The table below lists the net spin moment per atom and density of states near the Fermi level of 17 crystals of two elements, and every value in it was calculated with r2SCAN+SOC in VASP 6.6.1. For these calculations we started from crystal structures that had been relaxed with r2SCAN.

\begin{tabular}{lrr}
\hline
crystal & net moment per atom (μB) & DOS within 0.2 eV of the Fermi level (states/eV per atom) \\
\hline
CoNi (CsCl type) & 1.312 & 1.12 \\
CrRh3 (Cu3Au type) & 0.426 & 0.99 \\
FeTe (NiAs type) & 1.397 & 0.90 \\
InNi3 (P6\_3/mmc) & 0.206 & 0.84 \\
MnCo (CsCl type) & 2.037 & 0.77 \\
Co4W (I4/m) & 1.062 & 0.74 \\
TiHg (P4/nmm) & 0.252 & 0.71 \\
Mn2C (I4/mcm) & 1.696 & 0.57 \\
ZrCo (CsCl type) & 0.500 & 0.55 \\
CoSi (CsCl type) & 0.458 & 0.52 \\
MnAl (CsCl type) & 1.598 & 0.51 \\
FeSn (P6/mmm) & 1.198 & 0.48 \\
TiN (WC type) & 0.363 & 0.46 \\
VO2 (P4\_2/mnm) & 0.333 & 0.46 \\
CrB2 (P6/mmm) & 0.674 & 0.39 \\
Fe3As (Cu3Au type) & 2.141 & 0.39 \\
MoO2 (P4\_2/mnm) & 0.666 & 0.21 \\
\hline
\end{tabular}

Of all the crystals listed, CoNi has the highest density of states near the Fermi level (1.12 states/eV per atom) and MoO2 the lowest (0.21 states/eV per atom). The density of states near the Fermi level and the net spin moment per atom do not seem to follow each other in any clear way for the crystals listed. Two crystals can be alike in one property and quite different in another. CoSi and MnAl have nearly the same density of states near the Fermi level, 0.52 states/eV per atom and 0.51 states/eV per atom, but their net spin moment per atom differs clearly, at 0.458 μB and 1.598 μB.